Crystals that contain manganese: net spin moment per atom, formation energy and mean nearest-neighbour distance

The table lists the net spin moment per atom, formation energy and mean nearest-neighbour distance of 16 crystals that contain manganese. All values were calculated with PBE in VASP 6.6.1.

| crystal | net moment per atom (μB) | formation energy (eV/atom) | mean nearest-neighbour distance (Å) |
|---|---|---|---|
| MgMn2O4 (Fddd) | 0.00 | -2.0149 | 1.932 |
| MnCdO3 (I4/mcm) | 0.00 | -1.3546 | 1.993 |
| MnSnSbAsO8 (Cm) | 0.41 | -1.2971 | 1.847 |
| LaMnSi2 (Cmcm) | 0.48 | -0.6198 | 2.565 |
| Mn2ZnCdS4 (Pm) | 1.25 | -0.6150 | 2.412 |
| TaMnN2 (P-6m2) | 0.57 | -0.5461 | 2.157 |
| Mg3MnNi8Sn4 (Pm-3m) | 0.23 | -0.2572 | 2.629 |
| Zr3Mn8Al (P3m1) | 0.18 | -0.2308 | 2.529 |
| Na2Mn2BiAs (P4mm) | 1.32 | -0.1244 | 2.818 |
| ScMn3Fe3Sn6 (P6mm) | 1.03 | -0.1092 | 2.741 |
| MnFe4CoNi2 (P4/mmm) | 1.99 | 0.0693 | 2.467 |
| Mn6ZnGe (P4/mmm) | 1.29 | 0.0836 | 2.491 |
| Sr2MnRePb4 (I-4m2) | 0.45 | 0.1569 | 3.042 |
| CsMn2B2 (I4/mmm) | 0.76 | 0.1840 | 2.375 |
| MnInNiSn (F-43m) | 0.99 | 0.3252 | 2.881 |
| MnHgSi (half-Heusler) | 1.48 | 0.5736 | 2.709 |

Of all crystals listed, Sr2MnRePb4 has the largest mean nearest-neighbour distance (3.042 Å). MnSnSbAsO8 has the smallest mean nearest-neighbour distance (1.847 Å). In this table, mean nearest-neighbour distance and formation energy mostly rise together. A few crystals may depart from this. Compare Mg3MnNi8Sn4 with CsMn2B2. The mean nearest-neighbour distance is 2.629 Å for Mg3MnNi8Sn4 and 2.375 Å for CsMn2B2. The formation energy, however, is -0.2572 eV/atom for Mg3MnNi8Sn4 and 0.1840 eV/atom for CsMn2B2, so that of Mg3MnNi8Sn4 is lower.